The distance to the site's neighbours, gap between filled and empty levels and substitution energy of point defects in crystals that contain fluorine

This table gathers distance to the site's neighbours, gap between filled and empty levels and substitution energy for 10 point defects in crystals that contain fluorine. All of them came from PBE calculations run in Quantum ESPRESSO.

| crystal | crystal structure | defect | mean distance to neighbours (Å) | gap between filled and empty levels (eV) | substitution energy (eV) |
|---|---|---|---|---|---|
| BaF2 | fluorite | K-doped, cell of 24 atoms | 2.813 | 0.00 | 6.450 |
| MgZnF4 | Cmmm | Al-doped, −2% biaxial strain in the (001) plane, cell of 24 atoms | 1.858 | 0.00 | −1.362 |
| KNaTiF6 | F-43m | Ba-doped, cell of 36 atoms | 2.885 | 0.00 | −1.396 |
| AlF3 | Cmcm | Sn-doped, cell of 24 atoms | 2.140 | 0.19 | 6.286 |
| LiF | I4/mmm | Cd-doped, +0.5% biaxial strain in the (001) plane, cell of 32 atoms | 2.455 | 0.24 | 5.721 |
| CdPtF6 | R-3 | Ga-doped, cell of 32 atoms | 1.982 | 0.63 | −0.437 |
| AsH4F | P6_3mc | O-doped, cell of 36 atoms | 0.985 | 1.44 | 1.481 |
| KAuF4 | I4/mcm | Cl-doped, cell of 24 atoms | 2.251 | 2.06 | 1.427 |
| K2PtF6 | P-3m1 | Cs-doped, cell of 54 atoms | 3.086 | 2.52 | 0.069 |
| NaYF4 | R-3m | Sc-doped, cell of 24 atoms | 2.198 | 5.97 | 0.893 |

Across these crystals, the gap between filled and empty levels and the substitution energy appeared to vary independently.

Here the defects were neutral. Atoms added or removed were exchanged with the pure elements, and the energies reflect that.